Volume per atom, density and formation energy of crystals that contain nickel

What follows is a table of volume per atom, density and formation energy for 13 crystals that contain nickel, computed with PET-OMat-S in UPET 0.3.1. Mean atomic masses are taken from the formulas rather than calculated.

| crystal | structure | volume per atom (Å³) | density (g/cm³) | formation energy (eV/atom) | mean atomic mass (u) |
|---|---|---|---|---|---|
| Ni3Sn2Sb2 | Cm | 18.467 | 8.440 | −0.2105 | 94 |
| Cd4Ni3 | C2/m | 17.670 | 8.400 | 0.0964 | 89 |
| SrTiNi2Sb2 | R3m | 21.588 | 6.364 | −0.5835 | 83 |
| Al2In7Ni6 | R3 | 17.256 | 7.762 | −0.2231 | 81 |
| Al3Ga3Ni2Pt2 | Pm | 15.311 | 8.651 | −0.6359 | 80 |
| Co3NiSn2 | Amm2 | 13.957 | 9.377 | 0.0940 | 79 |
| ScHfNi4 | F-43m | 13.653 | 9.288 | −0.5023 | 76 |
| Mn2FeNi5 | Pmmm | 11.384 | 8.372 | −0.0775 | 57 |
| NbCoNiSi2 | I-4m2 | 12.929 | 6.851 | −0.5590 | 53 |
| CoNiSi | Pmn2_1 | 10.773 | 7.487 | −0.4949 | 49 |
| CrNiP | P-62m | 11.684 | 6.711 | −0.3392 | 47 |
| TiNiSi | Pnma | 13.182 | 5.654 | −0.8225 | 45 |
| CoNiPdSi6 | Imm2 | 13.964 | 5.187 | −0.3487 | 44 |

In general, a higher mean atomic mass comes with a larger volume per atom in this table. Not every crystal follows the trend. For Mn2FeNi5 the mean atomic mass is 57 u, higher than the 44 u of CoNiPdSi6, and still its volume per atom (11.384 Å³) is smaller than that of CoNiPdSi6 (13.964 Å³). The largest volume per atom in the table belongs to SrTiNi2Sb2 at 21.588 Å³, and the smallest to CoNiSi at 10.773 Å³.